For 17 aluminium vacancies, the outward shift of the neighbours and maximum shift of a host atom were obtained from SevenNet-l3i5 calculations in SevenNet and are collected in the following table.

```
crystal     crystal structure                                                defect  mean outward shift of neighbours (Å)  max. shift of a host atom (Å)
ScAl2Ga3N6               P3m1            Al vacancy (site 2 of 2), cell of 35 atoms                                  0.39                            0.4
Mg2Al3GaO8                 Cm            Al vacancy (4-fold site), cell of 55 atoms                                  0.30                            0.4
AlInO3                    R3m                          Al vacancy, cell of 34 atoms                                  0.25                            0.3
GaAlN2                   P3m1            Al vacancy (site 2 of 2), cell of 31 atoms                                  0.24                            0.3
Al4CuPt                  R-3m            Al vacancy (4-fold site), cell of 23 atoms                                  0.08                            0.2
CaAl2             cubic Laves                          Al vacancy, cell of 23 atoms                                  0.03                            0.0
La3Al11                  Immm           Al vacancy (12-fold site), cell of 27 atoms                                  0.02                            0.1
AlRe2                  I4/mmm                          Al vacancy, cell of 26 atoms                                 −0.01                            0.1
TiAlCo2                P4/mmm                          Al vacancy, cell of 31 atoms                                 −0.02                            0.1
TiAl2                    Cmmm            Al vacancy (site 1 of 3), cell of 35 atoms                                 −0.02                            0.0
TiTaAl4                  Amm2            Al vacancy (site 4 of 4), cell of 35 atoms                                 −0.03                            0.1
Al3Ru2                 I4/mmm  Al vacancy (next to 9 Al and 5 Ru), cell of 44 atoms                                 −0.04                            0.2
AlMo3                   Pm-3n                          Al vacancy, cell of 31 atoms                                 −0.06                            0.1
AlAs              zinc blende                          Al vacancy, cell of 53 atoms                                 −0.20                            0.2
Al2InP3                  Pmm2            Al vacancy (site 3 of 3), cell of 23 atoms                                 −0.23                            0.3
Al2AsP                   P3m1   Al vacancy (next to 3 As and 1 P), cell of 35 atoms                                 −0.27                            0.3
Al4InSb5                  R3m            Al vacancy (site 4 of 4), cell of 29 atoms                                 −0.50                            1.7
```

The smallest outward shift of the neighbours is obtained for the Al vacancy in Al4InSb5, with −0.50 Å, and the largest for the Al vacancy in ScAl2Ga3N6, with 0.39 Å. When the outward shift of the neighbours is compared with the maximum shift of a host atom, no clear pattern emerges. When the crystals are grouped, the 3 that contain gallium show a mean outward shift of the neighbours of 0.31 Å, while the remainder show −0.07 Å.